The table that follows gathers 11 nickel-doped crystals together with their change in volume per atom, distance to the site's neighbours and substitution energy. The values are not measured but calculated, with SevenNet-0 as implemented in SevenNet 0.13.0.

| crystal | crystal structure | defect | change in volume (%) | mean distance to neighbours (Å) | substitution energy (eV) |
|---|---|---|---|---|---|
| PdPb2 | I4/mcm | Ni-doped, cell of 24 atoms | −1.225 | 2.937 | 0.921 |
| GdPd2P2 | I4/mmm | Ni-doped, cell of 25 atoms | −1.593 | 2.304 | −0.035 |
| CoSn2 | I4/mcm | Ni-doped, cell of 24 atoms | 0.269 | 2.754 | −0.201 |
| Al5CuWMo | P4/mmm | Ni-doped, cell of 32 atoms | −0.261 | 2.716 | −0.298 |
| Mo | bcc | Ni-doped, cell of 32 atoms | −0.728 | 2.697 | −0.183 |
| IrRu | R-3m | Ni-doped, cell of 32 atoms | −0.537 | 2.694 | 0.515 |
| Co2Si | Pnma | Ni-doped, cell of 24 atoms | 0.199 | 2.527 | −0.227 |
| PtSi | Pnma | Ni-doped, cell of 32 atoms | −1.260 | 2.620 | 0.302 |
| SiGe | zinc blende | Ni-doped, cell of 54 atoms | −0.653 | 2.262 | 0.395 |
| VPt3 | I4/mmm | Ni-doped, cell of 32 atoms | −1.050 | 2.708 | 0.186 |
| MgCuAs | P4/nmm | Ni-doped, cell of 24 atoms | −1.035 | 2.711 | −0.433 |

The distance to the site's neighbours ranges from 2.262 Å for Ni-doped SiGe to 2.937 Å for Ni-doped PdPb2. I have looked for a pattern linking change in volume per atom and distance to the site's neighbours in these data and found none that is clear. Averaged over the 3 crystals that contain silicon, the distance to the site's neighbours is 2.470 Å. For the remaining crystals the mean is 2.690 Å.

For the defect energies, I take the pure elements as the source and sink of atoms and consider only neutral defects.